The following table reports calculated formation energy, volume per atom and maximum atomic spin moment for 12 crystals that contain boron, obtained with PBE in VASP 6.6.1. The mean atomic mass is included for reference and is fixed by the formula, independent of the calculations.

```json
[
  {"crystal": "GdB6", "structure": "Pm-3m", "formation energy (eV/atom)": -0.46, "volume per atom (Å³)": 9.94, "max. spin moment of an atom (μB)": 6.60, "mean atomic mass (u)": 31.73},
  {"crystal": "YFe2B", "structure": "P6_222", "formation energy (eV/atom)": -0.16, "volume per atom (Å³)": 13.85, "max. spin moment of an atom (μB)": 1.79, "mean atomic mass (u)": 52.85},
  {"crystal": "Co21Ge2B6", "structure": "Fm-3m", "formation energy (eV/atom)": -0.21, "volume per atom (Å³)": 9.80, "max. spin moment of an atom (μB)": 1.71, "mean atomic mass (u)": 49.92},
  {"crystal": "Ga5Fe7Si2B", "structure": "Pmma", "formation energy (eV/atom)": -0.16, "volume per atom (Å³)": 11.66, "max. spin moment of an atom (μB)": 1.71, "mean atomic mass (u)": 53.77},
  {"crystal": "In3Co20B6", "structure": "Fm-3m", "formation energy (eV/atom)": -0.11, "volume per atom (Å³)": 10.43, "max. spin moment of an atom (μB)": 1.22, "mean atomic mass (u)": 54.76},
  {"crystal": "LaFe6Co6B6", "structure": "R-3m", "formation energy (eV/atom)": -0.28, "volume per atom (Å³)": 10.22, "max. spin moment of an atom (μB)": 1.15, "mean atomic mass (u)": 46.97},
  {"crystal": "NbV2Co4B7", "structure": "Cmcm", "formation energy (eV/atom)": -0.54, "volume per atom (Å³)": 8.79, "max. spin moment of an atom (μB)": 0.28, "mean atomic mass (u)": 36.16},
  {"crystal": "Co8NiSi4B2", "structure": "I-42m", "formation energy (eV/atom)": -0.45, "volume per atom (Å³)": 10.15, "max. spin moment of an atom (μB)": 0.22, "mean atomic mass (u)": 44.27},
  {"crystal": "CrRe13B6", "structure": "P3m1", "formation energy (eV/atom)": -0.23, "volume per atom (Å³)": 11.96, "max. spin moment of an atom (μB)": 0.02, "mean atomic mass (u)": 126.88},
  {"crystal": "Cr2Ni3B6", "structure": "Amm2", "formation energy (eV/atom)": -0.33, "volume per atom (Å³)": 7.95, "max. spin moment of an atom (μB)": 0.00, "mean atomic mass (u)": 31.36},
  {"crystal": "ScCoB4", "structure": "Pbam", "formation energy (eV/atom)": -0.64, "volume per atom (Å³)": 8.65, "max. spin moment of an atom (μB)": 0.00, "mean atomic mass (u)": 24.52},
  {"crystal": "Ca3Ni7B2", "structure": "R-3m", "formation energy (eV/atom)": -0.34, "volume per atom (Å³)": 13.46, "max. spin moment of an atom (μB)": 0.00, "mean atomic mass (u)": 46.06}
]
```

The volume per atom and the mean atomic mass are positively correlated: where the volume per atom is larger, the mean atomic mass is usually higher too. This trend is not without exceptions. Ca3Ni7B2 has a larger volume per atom than In3Co20B6 (13.46 Å³ against 10.43 Å³), yet its mean atomic mass is lower (46.06 u against 54.76 u).

Among the crystals considered, YFe2B has the largest volume per atom (13.85 Å³), whereas Cr2Ni3B6 has the smallest volume per atom (7.95 Å³). Averaged over the 6 crystals that contain cobalt, the volume per atom is 9.67 Å³, against 11.47 Å³ for the others.

The calculated densities are expected to be slightly too low, since PBE usually gives volumes slightly larger than measured. These results do not indicate whether each crystal can be prepared, and some of the structures exist only on paper.